**Computed electron affinity, ionisation energy and band gap for films with (100) faces**

The table reports electron affinity, ionisation energy and band gap for 13 films with (100) faces. These values were not measured but calculated, with PBEsol in GPAW.

| crystal | crystal structure | film | electron affinity (eV) | ionisation energy (eV) | band gap (eV) |
|---|---|---|---|---|---|
| MgCu2O3(100) | Pmmn | 4.0 Å | 5.1 | 5.284 | 0.2 |
| GaAlSb2(100) | P-4m2 | 19.6 Å | 4.1 | 4.676 | 0.6 |
| Hg5Te4S(100) | Imm2 | 6.8 Å | 4.2 | 5.028 | 0.8 |
| AlInP2(100) | P-4m2 | 10.0 Å | 4.5 | 5.338 | 0.8 |
| Si2Ge(100) | C2/m | 11.7 Å, H-capped | 3.7 | 4.533 | 0.9 |
| LaCuTeO(100) | P4/nmm | 10.3 Å | 2.1 | 3.193 | 1.1 |
| Al3Sb2P(100) | Cmc2_1 | 12.5 Å | 4.0 | 5.170 | 1.2 |
| RbTlO(100) | P4/nmm | 5.1 Å | 2.4 | 3.700 | 1.3 |
| SiGe(100) | Imm2 | 5.9 Å, H-capped | 3.3 | 4.698 | 1.4 |
| Li3PS4(100) | I-42m | 11.1 Å | 3.5 | 5.708 | 2.2 |
| AlBN2(100) | Pmn2_1 | 12.7 Å | 2.2 | 5.050 | 2.8 |
| Mg2TiSiO6(100) | – | 10 Å, Ti at the surface | 3.8 | 6.868 | 3.1 |
| CsCSN(100) | Pnma | 4.0 Å | 1.5 | 5.874 | 4.4 |

In most cases, the electron affinity is smaller where the band gap is larger. Counter to the trend, Mg2TiSiO6(100) shows an electron affinity of 3.8 eV, which is larger than the 2.1 eV found for LaCuTeO(100), even though Mg2TiSiO6(100) has the larger band gap (3.1 eV against 1.1 eV). The largest electron affinity in the table is found for MgCu2O3(100) (5.1 eV), and the smallest electron affinity for CsCSN(100) (1.5 eV).